# Table of density and volume per atom for crystals of space group I4/mmm

The table below contains 6 crystals of space group I4/mmm, together with their density and volume per atom as calculated in VASP with r2SCAN. The column of mean atomic mass requires no calculation, as it is determined by the formula.

| crystal | density (g/cm³) | mean atomic mass (u) | volume per atom (Å³) |
|---|---|---|---|
| SrHg2Si2 | 7.9 | 109.0 | 22.9 |
| Sr2HgN2 | 6.6 | 80.8 | 20.4 |
| Ti2Ag | 6.6 | 67.9 | 17.1 |
| Sc3InN4 | 5.4 | 38.2 | 11.8 |
| CoNi3 | 9.2 | 58.8 | 10.6 |
| TiNb4N5 | 7.7 | 49.0 | 10.5 |

Among these crystals, the volume per atom of SrHg2Si2 is the largest, at 22.9 Å³. That of TiNb4N5 is the smallest, at 10.5 Å³. Crystals with a higher mean atomic mass tend to have a larger volume per atom as well. One exception concerns CoNi3 and Sc3InN4. The mean atomic mass is higher for CoNi3 (58.8 u) than for Sc3InN4 (38.2 u), while the volume per atom of CoNi3, at 10.6 Å³, is smaller than that of Sc3InN4, at 11.8 Å³.